This table holds calculated layer spacing, mean nearest-neighbour distance and energy above the bulk for 12 sheets that contain tellurium. The calculations used r2SCAN+rVV10 as implemented in the unnamed code.

| crystal | form | layer spacing (Å) | mean nearest-neighbour distance (Å) | energy above the bulk (J/m²) |
|---|---|---|---|---|
| GeSb2Te2S2 | 2 layers | 13.432 | 2.7826 | 0.31 |
| SnPbTeSe2 | 3 layers | 10.120 | 2.8429 | 0.39 |
| Ge2Sb4Te7Se | 2 layers | 14.034 | 2.9359 | 0.34 |
| GeSb2Te4 | 2 layers | 14.120 | 2.9616 | 0.37 |
| SiSbTe3 | 2 layers | 7.235 | 2.5924 | 0.30 |
| ReWTeS3 | 3 layers | 6.603 | 2.4348 | 0.39 |
| WTe2 | 2 layers | 7.115 | 2.7217 | 0.38 |
| GeBiSbTe4 | 2 layers | 14.196 | 2.9826 | 0.38 |
| Ge2Te3 | 2 layers | 7.094 | 2.6117 | 0.34 |
| MoTe4Br | 2 layers | 6.671 | 2.7552 | 0.32 |
| CrSiTe3 | 3 layers | 6.970 | 2.5231 | 0.29 |
| SnBiSbTe4 | 2 layers | 14.111 | 3.0743 | 0.31 |

The energy above the bulk and the mean nearest-neighbour distance show no consistent connection here.